Calculated band gaps for crystals of space group Pm that contain nitrogen

We calculate the band gaps of 15 crystals of space group Pm that contain nitrogen with PBEsol, running SIESTA, and collect the results in this table. All structures use geometries that PBE relaxed beforehand. The mean atomic mass does not come from the calculations. It follows directly from the formula.

| crystal | mean atomic mass (u) | band gap (eV) |
|---|---|---|
| ScAlGa2N4 | 33.43 | 2.6 |
| Ga3In4BN8 | 49.46 | 0.4 |
| Al2InBN4 | 29.45 | 2.3 |
| Y3Al3InSbN8 | 43.52 | 1.4 |
| Ga3BSb4N8 | 51.19 | 0.0 |
| AlIn3N4 | 53.43 | 0.3 |
| Hf2GeN4 | 69.38 | 1.2 |
| Al2BAsN4 | 24.47 | 1.3 |
| HfSi2Ge3N8 | 40.33 | 2.2 |
| ScAl2BN4 | 20.72 | 3.1 |
| Zr2HfSi2GeN8 | 42.99 | 1.9 |
| Ta3Nb3C2N4 | 75.13 | 0.0 |
| LuSbPNF2 | 63.28 | 0.0 |
| ScAl2InN4 | 33.72 | 2.2 |
| SiGe5N8 | 35.95 | 2.3 |

Averaged over the 3 crystals that contain scandium, the band gap comes to 2.6 eV. The other crystals give a mean of 1.1 eV. The band gap and the mean atomic mass tend to move in opposite directions: a larger band gap usually comes with a lower mean atomic mass. Compare SiGe5N8 with Al2BAsN4: SiGe5N8 has a larger band gap (2.3 eV against 1.3 eV), and still its mean atomic mass is higher (35.95 u against 24.47 u). The band gaps here come from PBEsol, which usually gives smaller values than measurements do.